For this report I calculated the maximum shift of a host atom and defect formation energy of 13 point defects in crystals that contain boron with PET-MAD-S 1.6, using UPET, and the results are collected in the table.

| crystal | crystal structure | defect | max. shift of a host atom (Å) | defect formation energy (eV) |
|---|---|---|---|---|
| OsB2 | Pmmn | Os vacancy, cell of 23 atoms | 0.08 | 3.764 |
| LaB2C2 | P4/mbm | B interstitial, cell of 31 atoms | 0.17 | 1.438 |
| NiB | Cmcm | He interstitial, cell of 25 atoms | 0.19 | 5.766 |
| Hf4BN3 | Pm-3m | N interstitial, cell of 33 atoms | 0.27 | 1.286 |
| LaRh3B2 | P6/mmm | Rh-on-B antisite, cell of 36 atoms | 0.40 | 2.128 |
| LuNi2B2C | I4/mmm | C interstitial, cell of 31 atoms | 0.13 | 2.108 |
| CaPbB4C4 | I422 | Ca interstitial, cell of 41 atoms | 0.33 | 1.573 |
| Cr3B2 | P4/mbm | Cr-on-B antisite, cell of 30 atoms | 0.15 | 4.866 |
| TiB2 | P6/mmm | C interstitial, cell of 25 atoms | 0.14 | 5.619 |
| WB4 | Immm | W vacancy, +1.5% biaxial strain in the (001) plane, cell of 39 atoms | 0.12 | 4.672 |
| LaB6 | Pm-3m | C interstitial, cell of 29 atoms | 0.54 | 3.893 |
| ZrB2 | P6/mmm | Zr vacancy, cell of 23 atoms | 0.02 | 1.854 |
| TiNbB2 | Amm2 | B vacancy (site 2 of 2), cell of 27 atoms | 0.11 | 3.177 |

I could not find any clear relation between the maximum shift of a host atom and the defect formation energy in this table. At the top of the range for maximum shift of a host atom is the C interstitial in LaB6 with 0.54 Å, and at the bottom is the Zr vacancy in ZrB2 with 0.02 Å. I treated the defects as neutral, and the defect energies are given for exchange of atoms with the pure elements.